We calculated band gap, formation energy and mean nearest-neighbour distance for 12 crystals that contain yttrium. The method was PBEsol. The program was VASP. The results are listed below. The mean atomic mass is derived from the formula, not from the calculations.

| crystal | structure | band gap (eV) | formation energy (eV/atom) | mean nearest-neighbour distance (Å) | mean atomic mass (u) |
|---|---|---|---|---|---|
| YMg2B6 | Cmmm | 0.00 | −0.30 | 2.0337 | 22.5 |
| YVO4 | I4_1/amd | 2.88 | −3.13 | 1.8061 | 34.0 |
| YCuO2 | R-3m | 2.62 | −2.45 | 1.9217 | 46.1 |
| Y4AlInN6 | P3m1 | 1.01 | −1.26 | 2.1422 | 48.5 |
| Y4S5O | P2_12_12 | 2.19 | −2.31 | 2.4767 | 53.2 |
| Y2CdS4 | spinel | 0.98 | −1.70 | 2.5904 | 59.8 |
| LaYCO | R3m | 0.00 | −1.62 | 2.4921 | 64.0 |
| Y6GaInC2 | Fm-3m | 0.00 | −0.55 | 2.6184 | 74.2 |
| LaYCu2Te2O2 | P4mm | 1.21 | −1.90 | 2.4532 | 80.3 |
| YTaSe4 | P2/c | 0.46 | −1.10 | 2.5664 | 97.6 |
| SrYPt4C4 | F222 | 0.00 | 0.24 | 2.2272 | 100.5 |
| YAu2Si2 | I4/mmm | 0.00 | −0.65 | 2.5629 | 107.8 |

The formation energy ranges from −3.13 eV/atom for YVO4 to 0.24 eV/atom for SrYPt4C4. Where the band gap is larger, the formation energy is usually lower. YTaSe4 and LaYCO run against this tendency. The band gap of YTaSe4 is larger, at 0.46 eV against 0.00 eV. Yet its formation energy is higher, at −1.10 eV/atom against −1.62 eV/atom. The mean formation energy is −2.28 eV/atom for the 5 crystals that contain oxygen. For the remaining crystals it is −0.76 eV/atom.